Table of longitudinal speed of sound, isotopically pure lattice thermal conductivity at 300 K and Debye temperature, crystals that contain phosphorus

Below are 10 crystals that contain phosphorus with their longitudinal speed of sound, isotopically pure lattice thermal conductivity at 300 K and Debye temperature. Each value was computed in UPET 0.3.1 at the PET-OMat-S level.

```
crystal           longitudinal speed of sound (km/s)  lattice thermal conductivity at 300 K, single isotopes (W/(m K))  elastic Debye temperature (K)
BP (zinc blende)                                10.9                                                               457                        1020.91
BPO4 (I-4)                                       7.5                                                                48                         738.99
B5SbAs3P (R3m)                                   7.4                                                               213                         631.73
Al2GaAsP2 (Cm)                                   6.3                                                                32                         432.11
Mg3P2 (P-3m1)                                    6.5                                                                 2                         420.40
Al2InAsP2 (P3m1)                                 5.7                                                                30                         373.94
AlGa2As2P (P3m1)                                 5.4                                                                29                         364.63
Al3Sb2P (Imm2)                                   5.2                                                                30                         331.70
Ga4SbAs2P (R3m)                                  4.6                                                                15                         304.38
AlGa2Sb2P (P3m1)                                 4.6                                                                16                         292.77
```

Top of the range in isotopically pure lattice thermal conductivity at 300 K: BP, 457 W/(m K). Bottom: Mg3P2, 2 W/(m K). A higher isotopically pure lattice thermal conductivity at 300 K usually goes with a higher Debye temperature in this table. Not all pairs follow the trend. Al3Sb2P has a higher isotopically pure lattice thermal conductivity at 300 K than Mg3P2 (30 W/(m K) vs. 2 W/(m K)). Its Debye temperature is lower, though: 331.70 K vs. 420.40 K.